### Density and mean nearest-neighbour distance for a set of crystals of space group P4/mmm that contain nickel

For 14 crystals of space group P4/mmm that contain nickel, the density and mean nearest-neighbour distance given here were calculated with EAM, using LAMMPS 22 Jul 2025. The column giving the mean atomic mass follows from the formula and therefore carries no computational uncertainty.

| crystal | density (g/cm³) | mean nearest-neighbour distance (Å) | mean atomic mass (u) |
|---|---|---|---|
| Al3CoNi2 | 6.197 | 2.45 | 42.9 |
| AlNi | 6.264 | 2.45 | 42.8 |
| TiAlNi6 | 7.291 | 2.57 | 53.4 |
| Al4Ni15 | 7.552 | 2.47 | 52.0 |
| Fe3Ni | 8.053 | 2.47 | 56.6 |
| Fe2NiCu | 8.338 | 2.52 | 58.5 |
| Fe6CoNi5 | 8.386 | 2.51 | 57.3 |
| CoNi6Cu | 8.922 | 2.49 | 59.3 |
| CoNi2Pd | 9.687 | 2.52 | 70.7 |
| CoNi2Cu4Pt | 11.289 | 2.52 | 78.2 |
| FeNi9Pt2 | 11.959 | 2.50 | 81.2 |
| FeNi2Pt | 13.191 | 2.54 | 92.1 |
| CoNiPt2 | 16.533 | 2.60 | 126.9 |
| FeNi2Pt3 | 16.561 | 2.59 | 126.4 |

Crystals with a higher mean atomic mass tend, on the whole, to have a larger mean nearest-neighbour distance as well. The tendency does not hold for FeNi9Pt2 and TiAlNi6. With a mean atomic mass of 81.2 u, FeNi9Pt2 exceeds TiAlNi6 (53.4 u) in this respect, but its mean nearest-neighbour distance of 2.50 Å is smaller than that of TiAlNi6, which is 2.57 Å.